The following table gives minimum direct gap, ionisation energy and electron affinity for 10 films with (111) faces, as calculated by VASP at the HSE06 level. The calculations use structures previously relaxed with PBEsol.

```
crystal        crystal structure                              film  minimum direct gap (eV)  ionisation energy (eV)  electron affinity (eV)
SrF2(111)               fluorite                            13.3 Å                     8.31                    9.30                     1.1
Si3Cl(111)                     –  9 Å, H-capped, Cl at the surface                     2.35                    6.18                     4.6
Si(111)                  diamond                  15.7 Å, H-capped                     2.41                    5.13                     3.6
Ag2O(111)                  Pn-3m                            10.9 Å                     1.50                    5.73                     4.2
Li2Se(111)          antifluorite                             6.9 Å                     4.01                    5.28                     1.3
Cu2O(111)                  Pn-3m                             7.3 Å                     2.00                    5.73                     3.7
Cs2GeCl6(111)              Fm-3m                             5.9 Å                     3.87                    7.55                     3.7
CeO2(111)               fluorite                            12.5 Å                     3.64                    7.24                     3.7
C(111)                   diamond                   6.2 Å, H-capped                     3.65                    4.47                     0.8
CaF2(111)               fluorite                             6.2 Å                     8.67                    9.62                     1.1
```

Minimum direct gap: maximum 8.67 eV for CaF2(111), minimum 1.50 eV for Ag2O(111). In most cases, the larger the minimum direct gap, the smaller the electron affinity. One exception: minimum direct gap is 4.01 eV for Li2Se(111) and 3.65 eV for C(111), while electron affinity is 1.3 eV for Li2Se(111) and 0.8 eV for C(111), so the electron affinity of Li2Se(111) is larger despite its larger minimum direct gap.